Here we look at 9 crystals of space group P-3m1 that contain carbon. Their c-axis product of resistivity and mean free path and mean nearest-neighbour distance, given in the table, come from calculations with PBEsol carried out in VASP.

| crystal | c-axis product of resistivity and mean free path (×10⁻¹⁶ Ω m²) | mean nearest-neighbour distance (Å) |
|---|---|---|
| VWC2 | 7.631 | 2.13 |
| HfMo2C3 | 11.088 | 2.19 |
| TiTa2C3 | 8.603 | 2.19 |
| Hf2TiCN2 | 11.613 | 2.21 |
| HfNb2C3 | 13.053 | 2.24 |
| Zr2TaC3 | 12.667 | 2.28 |
| ZrHf2C3 | 28.326 | 2.31 |
| Zr2HfC3 | 29.761 | 2.32 |
| Zr2PC | 15.743 | 2.42 |

If we order the crystals by c-axis product of resistivity and mean free path, the mean nearest-neighbour distance mostly increases along the list, so a larger c-axis product of resistivity and mean free path tends to come with a larger mean nearest-neighbour distance. One exception is HfNb2C3 compared with Zr2TaC3. Its c-axis product of resistivity and mean free path of 13.053 ×10⁻¹⁶ Ω m² exceeds the 12.667 ×10⁻¹⁶ Ω m² of Zr2TaC3, while its mean nearest-neighbour distance of 2.24 Å is smaller than the 2.28 Å of Zr2TaC3.